## Calculated minimum optical phonon frequency and lattice parameter b of crystals of space group Cmm2 that contain selenium

The table lists the minimum optical phonon frequency and lattice parameter b of 6 crystals of space group Cmm2 that contain selenium. All values were calculated with r2SCAN in the unnamed code.

```
crystal,min. optical phonon at Γ (cm⁻¹),b (Å)
Zn2Hg3Pb3Se8,-31,8.8683
Zn2Cd3Hg3Se8,18,8.5337
Mg3Zn2Hg3Se8,20,8.4521
ZnCd3Se2S2,47,8.3522
MgCd3Se2S2,47,8.4306
BeCd3Se2S2,50,8.1976
```

Zn2Hg3Pb3Se8 shows the largest lattice parameter b in the table, with 8.8683 Å. BeCd3Se2S2 lies at the other end, with 8.1976 Å. Where the lattice parameter b is larger, the minimum optical phonon frequency is usually lower. Averaged over the 3 crystals that contain sulfur, the lattice parameter b is 8.3268 Å. For the rest of the table the mean is 8.6180 Å. The table lists imaginary phonon frequencies as negative numbers. Any such value indicates that the structure is not stable as it stands.